### Calculated effective hole mass, formation energy and band gap of crystals that contain sulfur

The table below gives the effective hole mass, formation energy and band gap of 9 crystals that contain sulfur. All values were obtained from PBEsol calculations carried out in GPAW.

<table>
<tr><th>crystal</th><th>structure</th><th>hole mass (mₑ)</th><th>formation energy (eV/atom)</th><th>band gap (eV)</th></tr>
<tr><td>Mg2SnS3</td><td>Immm</td><td>0.2</td><td>−1.08</td><td>0.865</td></tr>
<tr><td>Sb3AsS3</td><td>R3m</td><td>1.0</td><td>−0.07</td><td>1.429</td></tr>
<tr><td>Zn6Te5S</td><td>P31m</td><td>0.2</td><td>−0.45</td><td>1.070</td></tr>
<tr><td>Cd3TeSeS</td><td>Cc</td><td>0.1</td><td>−0.51</td><td>0.437</td></tr>
<tr><td>Cd7HgS8</td><td>Cm</td><td>0.3</td><td>−0.59</td><td>0.847</td></tr>
<tr><td>SrHfS3</td><td>P3m1</td><td>0.6</td><td>−1.65</td><td>1.247</td></tr>
<tr><td>MgZn2CdSe2S2</td><td>Cm</td><td>0.4</td><td>−0.84</td><td>1.561</td></tr>
<tr><td>KSc2AgS4</td><td>P2/m</td><td>0.4</td><td>−1.48</td><td>1.238</td></tr>
<tr><td>ZnGa2S4</td><td>I-4</td><td>0.4</td><td>−0.75</td><td>2.251</td></tr>
</table>

ZnGa2S4 shows the largest band gap (2.251 eV) and Cd3TeSeS the smallest (0.437 eV). The effective hole mass and the band gap broadly increase together across the table. This tendency is not without exceptions. Sb3AsS3 has a larger effective hole mass than ZnGa2S4 (1.0 mₑ against 0.4 mₑ), yet its band gap is smaller (1.429 eV against 2.251 eV). The mean band gap is 1.627 eV for the 3 crystals that contain zinc and 1.010 eV for those that do not.

Measured band gaps are usually larger than those calculated with PBEsol.